The Debye temperature, maximum zone-centre phonon frequency without LO shift, lattice parameter c and bulk modulus of crystals with the wurtzite structure

Using UPET at the PET-OMat-S level, we have calculated the Debye temperature, maximum zone-centre phonon frequency without LO shift, lattice parameter c and bulk modulus of 16 crystals with the wurtzite structure, and the table below sets them side by side.

```
crystal  elastic Debye temperature (K)  max. phonon at Γ, no LO shift (cm⁻¹)   c (Å)  bulk modulus (GPa)
SiGe                            433.78                                397.60  6.5002               71.52
CdSe                            185.98                                174.42  7.1583               45.16
CuO                             278.91                                455.99  5.3404              135.78
GaSb                            241.63                                210.34  7.2032               43.53
ZnO                             408.60                                512.50  5.3002              123.67
InSb                            189.44                                162.78  7.6739               40.00
BN                             1875.01                               1111.09  4.2218              360.15
AlSb                            278.50                                309.39  7.2164               47.01
AlP                             539.21                                428.38  6.3735               83.11
SiC                            1145.71                                805.94  5.0715              208.81
CdTe                            153.92                                134.26  7.6667               32.29
MgS                             347.88                                326.39  6.4748               54.95
ZnS                             359.93                                323.01  6.3054               73.14
MgO                             597.05                                516.16  5.1271              110.81
CdS                             219.99                                281.33  6.8325               53.03
ZnTe                            210.86                                170.76  7.1696               40.70
```

The maximum zone-centre phonon frequency without LO shift ranges from 134.26 cm⁻¹ for CdTe up to 1111.09 cm⁻¹ for BN. In most cases, a crystal with a higher bulk modulus also has a higher maximum zone-centre phonon frequency without LO shift, though this should be read as a tendency rather than a strict rule. CuO is one case that doesn't fit. Its bulk modulus of 135.78 GPa is higher than the 110.81 GPa of MgO. Its maximum zone-centre phonon frequency without LO shift of 455.99 cm⁻¹ is lower than the 516.16 cm⁻¹ of MgO. The 3 crystals that contain cadmium have a mean maximum zone-centre phonon frequency without LO shift of 196.67 cm⁻¹, while the remaining ones average 440.79 cm⁻¹. Along AlSb 309.39 cm⁻¹, GaSb 210.34 cm⁻¹, InSb 162.78 cm⁻¹, where only one element changes and it descends its group, the maximum zone-centre phonon frequency without LO shift decreases at every step.